We ran r2SCAN+D4 calculations in the unnamed code on 7 crystals with the zinc-blende structure, and what you see in the table are the resulting elastic constant C44, elastic constant C12 and lattice parameter a.

<table>
<tr><th>crystal</th><th>C44 (GPa)</th><th>C12 (GPa)</th><th>a (Å)</th></tr>
<tr><td>CdSe</td><td>22</td><td>47.76</td><td>6.1101</td></tr>
<tr><td>BAs</td><td>161</td><td>68.77</td><td>4.7665</td></tr>
<tr><td>CdS</td><td>25</td><td>56.51</td><td>5.8557</td></tr>
<tr><td>InAs</td><td>39</td><td>46.96</td><td>6.0875</td></tr>
<tr><td>GaAs</td><td>62</td><td>52.40</td><td>5.6431</td></tr>
<tr><td>CdTe</td><td>20</td><td>36.35</td><td>6.5293</td></tr>
<tr><td>AlAs</td><td>59</td><td>57.31</td><td>5.6596</td></tr>
</table>

If you sort by lattice parameter a, the elastic constant C12 mostly goes down, so a larger lattice parameter a tends to come with a lower elastic constant C12. Against the trend, CdSe has a larger lattice parameter a than InAs, 6.1101 Å against 6.0875 Å, and an elastic constant C12 that is higher, 47.76 GPa against 46.96 GPa. In the series BAs 68.77 GPa, AlAs 57.31 GPa, GaAs 52.40 GPa, InAs 46.96 GPa, one element is swapped for the next one down its group, and the elastic constant C12 decreases at each step.